For 7 elemental crystals, the elastic constant C33, elastic constant C44 and shear modulus were calculated at the Tersoff level in LAMMPS 22 Jul 2025. The results are tabulated below.

| crystal | structure | C33 (GPa) | C44 (GPa) | shear modulus (GPa) |
|---|---|---|---|---|
| Ge | P4_32_12 | 31.51 | 22.91 | 22 |
| Ge | P6_3/mmc | 164.91 | 53.63 | 58 |
| Si | R-3 | 175.35 | 29.80 | 40 |
| Ge | I4/mmm | 185.36 | 51.53 | 42 |
| Si | I4/mmm | 192.30 | 42.68 | 39 |
| C | P6_3/mmc | 1281.68 | 537.87 | 574 |
| C | R-3 | 1720.36 | 249.85 | 345 |

Crystals with a higher shear modulus generally had a higher elastic constant C44 as well. The trend did not hold for Si (R-3) compared with Si (I4/mmm). Although Si (R-3) had the higher shear modulus (40 GPa versus 39 GPa), its elastic constant C44 (29.80 GPa) was lower than that of Si (I4/mmm) (42.68 GPa).

Of the entries, 3 contain germanium. Their mean shear modulus was 41 GPa, against 250 GPa for the others. The highest shear modulus in the table belonged to C (P6_3/mmc), at 574 GPa, and the lowest to Ge (P4_32_12), at 22 GPa.